**Young's modulus, band gap and Debye temperature of crystals that contain phosphorus**

Listed below are Young's modulus, band gap and Debye temperature for 13 crystals that contain phosphorus. None of the values is measured, since all come from PBEsol calculations in VASP.

```
crystal       structure  Young's modulus (GPa)  band gap (eV)  elastic Debye temperature (K)
GaInSbP             R3m                  79.47           0.00                            271
Al2GaSb2P          Imm2                  85.60           0.39                            315
Ga2CuPSe2         I-4m2                  93.20           0.18                            318
Ga4SbAsP2          Pmm2                 108.02           0.36                            347
Al4As3P             R3m                 103.87           1.27                            409
ZnBeGe2As2P2         C2                 126.70           0.71                            411
Y2PS             P4/mmm                 161.04           0.00                            444
TaP2               C2/m                 294.01           0.00                            492
Al3GaP4           P-43m                 120.32           1.49                            500
Al3BAsP3           Pmm2                 129.85           0.64                            525
RuOsP4           P2_1/c                 379.30           0.67                            599
TiPN3              Amm2                 163.05           0.53                            627
Al2PN            Pmc2_1                 164.13           0.48                            648
```

Where the Debye temperature is higher, the Young's modulus is usually higher as well. A counterexample is found in Al3GaP4 and Y2PS. With 500 K against 444 K, Al3GaP4 has the higher Debye temperature. With 120.32 GPa against 161.04 GPa, its Young's modulus is still lower than that of Y2PS. A further exception is Al3BAsP3, which has a higher Debye temperature than TaP2 (525 K against 492 K). Its Young's modulus, however, is lower, at 129.85 GPa against 294.01 GPa. Crystals that contain antimony number 3 in this table. Their mean Debye temperature is 311 K, compared with 497 K for the others. At 648 K, the Debye temperature of Al2PN is the highest in the set. At 271 K, that of GaInSbP is the lowest. A known tendency of PBEsol is to give band gaps below the measured ones.